### Computed formation energy and maximum zone-centre phonon frequency without LO shift of crystals that contain silicon

The table lists the formation energy and maximum zone-centre phonon frequency without LO shift of 17 crystals that contain silicon, which we calculate with MACE-MPA-0 in MACE.

| crystal | structure | formation energy (eV/atom) | max. phonon at Γ, no LO shift (cm⁻¹) |
|---|---|---|---|
| In2CdSiO6 | P-6m2 | -1.670 | 1006.59 |
| YInSiGeO7 | P1 | -2.580 | 938.04 |
| Si4GePbN8 | Pm | -0.518 | 910.54 |
| Zn2SiO4 | I4/mmm | -1.727 | 818.86 |
| TaSi2C3 | P3m1 | -0.045 | 785.13 |
| Ta2Si3C5 | P3m1 | -0.100 | 782.26 |
| HfNb2VSi8 | Imm2 | -0.436 | 420.37 |
| NiPt2IrSi4 | Pm | -0.659 | 414.97 |
| NbWSi4 | P4/mmm | -0.421 | 390.30 |
| Hf2AlSi2 | Immm | -0.625 | 386.71 |
| FePtSiGe | P2_1 | -0.293 | 377.42 |
| Hf2TiVSi4 | Pmm2 | -0.409 | 368.13 |
| VCoSi | half-Heusler | -0.463 | 333.09 |
| ZrRuSi2Ge2 | C2 | -0.263 | 301.27 |
| WSiSn | Cmcm | 0.274 | 288.58 |
| Si3Sn4Pb9 | P3m1 | 0.307 | 265.12 |
| SrSi2Sn2 | P-3m1 | -0.057 | 234.29 |

- The maximum zone-centre phonon frequency without LO shift and the formation energy tend to run in opposite directions: where the maximum zone-centre phonon frequency without LO shift is higher, the formation energy is usually lower.
- A case that does not fit is the comparison of TaSi2C3 (maximum zone-centre phonon frequency without LO shift 785.13 cm⁻¹, formation energy -0.045 eV/atom) with VCoSi (maximum zone-centre phonon frequency without LO shift 333.09 cm⁻¹, formation energy -0.463 eV/atom), where the higher maximum zone-centre phonon frequency without LO shift is accompanied by a higher formation energy.
- Si3Sn4Pb9 has the highest formation energy in the table (0.307 eV/atom), and YInSiGeO7 has the lowest formation energy (-2.580 eV/atom).
- The 3 crystals that contain oxygen have a mean formation energy of -1.992 eV/atom, and the others have one of -0.265 eV/atom.